Calculated ionisation energy, minimum direct gap and electron affinity for films that contain selenium

The table lists ionisation energy, minimum direct gap and electron affinity for 9 films that contain selenium, calculated with LDA in CP2K 2026.2. The geometries are those obtained from an earlier relaxation with PBEsol.

\begin{tabular}{lrrrrr}
\hline
crystal & crystal structure & film & ionisation energy (eV) & minimum direct gap (eV) & electron affinity (eV) \\
\hline
Zn3Cd2Se2S3(11-20) & R3m & 4.0 Å & 6.1 & 2.47 & 3.6 \\
Pb3Te2Se(10-10) & P-3m1 & 7.8 Å & 4.9 & 0.58 & 4.4 \\
InCuSe2(110) & I-42d & 8.2 Å & 5.2 & 0.64 & 4.5 \\
Zn4CdSe5(11-20) & R3m & 4.0 Å & 5.9 & 2.29 & 3.6 \\
Zn2SeS(11-20) & R3m & 3.9 Å & 6.0 & 2.67 & 3.3 \\
Zn5TeSeS3(100) & Imm2 & 3.9 Å & 5.2 & 1.79 & 3.4 \\
Pb2TeSe(110) & Pmc2\_1 & 9.6 Å & 4.8 & 0.36 & 4.4 \\
Pb3SeS2(110) & I4/mmm & 6.0 Å & 4.6 & 1.28 & 3.4 \\
ZnCd3Se4(11-20) & P3m1 & 4.2 Å & 6.1 & 2.30 & 3.8 \\
\hline
\end{tabular}

Crystals with a higher ionisation energy mostly have a larger minimum direct gap as well. Compare Pb3Te2Se(10-10) (ionisation energy 4.9 eV, minimum direct gap 0.58 eV) with Pb3SeS2(110) (ionisation energy 4.6 eV, minimum direct gap 1.28 eV). Here the crystal with the higher ionisation energy has the smaller minimum direct gap. Splitting the table into the 5 crystals that contain zinc and the remainder gives mean ionisation energies of 5.9 eV and 4.9 eV, respectively.